This table holds the density of states near the Fermi level, Fermi velocity and mean nearest-neighbour distance of 11 crystals of space group P3m1. The numbers come from PBE calculations run in Quantum ESPRESSO 7.5. Note the difference: the mean atomic mass is not computed. It is fixed by the formula.

| crystal | DOS within 0.2 eV of the Fermi level (states/eV per atom) | mean Fermi velocity (×10⁵ m/s) | mean atomic mass (u) | mean nearest-neighbour distance (Å) |
|---|---|---|---|---|
| VWCN | 0.20 | 2.749 | 65.20 | 2.136 |
| ZrTaCN | 0.22 | 5.345 | 74.55 | 2.242 |
| ZrHfCO | 0.25 | 3.804 | 74.43 | 2.288 |
| BSbN2 | 0.27 | 3.735 | 40.15 | 1.750 |
| TiWC | 0.32 | 2.198 | 81.24 | 2.121 |
| InCuPd | 0.37 | 8.171 | 94.93 | 2.664 |
| TaWMo | 0.48 | 7.135 | 153.58 | 2.767 |
| HgSbSe2 | 0.63 | 2.602 | 120.07 | 2.739 |
| ZrTaN2 | 0.71 | 2.895 | 75.05 | 2.040 |
| AlCuIr2 | 0.87 | 2.689 | 118.74 | 2.606 |
| FeNi2Pt | 1.20 | 2.569 | 92.08 | 2.529 |

Compare the mean atomic mass and mean nearest-neighbour distance columns. Mostly, where the mean atomic mass is higher, the mean nearest-neighbour distance is larger too. Take TiWC and ZrHfCO. The mean atomic mass of TiWC is higher (81.24 u vs. 74.43 u), but its mean nearest-neighbour distance is smaller (2.121 Å vs. 2.288 Å). This goes against the trend.